Calculated minimum direct gap and effective hole mass for crystals of three elements

We ran WC calculations in GPAW 26.7.0 on 8 crystals of three elements, and what you see in the table are the resulting minimum direct gap and effective hole mass. Just so it's clear, the relaxation of the structures was done earlier, with PBE. Unlike the other values, the mean atomic mass doesn't come from a calculation. The formula fixes it.

```
crystal            minimum direct gap (eV)  mean atomic mass (u)  hole mass (mₑ)
Cd6Te5S (Cm)                         0.343                 112.0           0.129
TiSn3S8 (R-3m)                       0.488                  55.0           0.922
Pb4Te3Se (P3m1)                      0.927                 161.3           0.354
CdZnS2 (P3m1)                        1.143                  60.5           0.359
LuSbO4 (P2_12_12)                    1.450                  60.1           1.587
NbTl3Se4 (I-43m)                     2.064                 127.7           0.714
ScNbO4 (P-4m2)                       2.097                  33.6           1.410
PbTiO3 (R3m)                         2.458                  60.6           0.563
```

Among these crystals, LuSbO4 has the largest effective hole mass, 1.587 mₑ, while Cd6Te5S has the smallest, 0.129 mₑ. There's a tendency here in the other direction. Where the mean atomic mass is higher, the effective hole mass is usually smaller. If you compare NbTl3Se4 with CdZnS2, it goes against the trend. NbTl3Se4 has the higher mean atomic mass (127.7 u against 60.5 u), and still its effective hole mass (0.714 mₑ) is larger than that of CdZnS2 (0.359 mₑ).